Distance to the site's neighbours and change in volume per atom for point defects in crystals that contain germanium

We calculated the distance to the site's neighbours and change in volume per atom for 14 point defects in crystals that contain germanium with PBEsol in VASP, and the results are listed below.

```
crystal      crystal structure                      defect  mean distance to neighbours (Å)  change in volume (%)
Ca3GeO                    Imma   P-doped, cell of 30 atoms                             3.31                  -0.9
Ge11Sn5                   P3m1                      20% Bi                             2.77                   2.3
W2Si3Ge                   P2/m  Zn-doped, cell of 24 atoms                             2.65                  -0.2
Ge7Sn                     P3m1                    14.3% In                             2.63                   5.4
Si9Ge                      R3m  Sb-doped, cell of 40 atoms                             2.56                   0.9
Ni2Ge                 P6_3/mmc  Al-doped, cell of 36 atoms                             2.51                  -0.1
Ti3Co3Si2Ge                P-6  Ga-doped, cell of 27 atoms                             2.51                   0.7
SiGe                      Iba2                      25% As                             2.48                   3.2
SiGe2Sn3N8                  Pm                     12.5% S                             2.35                  11.5
Si2GeC                  Pmn2_1                      25% In                             2.24                  10.6
Sc2AgGeN4                P-6m2  In-doped, cell of 32 atoms                             2.23                   0.9
TiGeO4                    Cmmm  Pd-doped, cell of 24 atoms                             1.97                   1.3
Si4GeSnN8                   Pm  Al-doped, cell of 28 atoms                             1.83                   1.9
GeNi2O4                 spinel   B-doped, cell of 28 atoms                             1.54                  -5.1
```

If you compare the change in volume per atom with the distance to the site's neighbours, no clear pattern shows up in this table. The largest distance to the site's neighbours belongs to P-doped Ca3GeO (3.31 Å), and the smallest to B-doped GeNi2O4 (1.54 Å).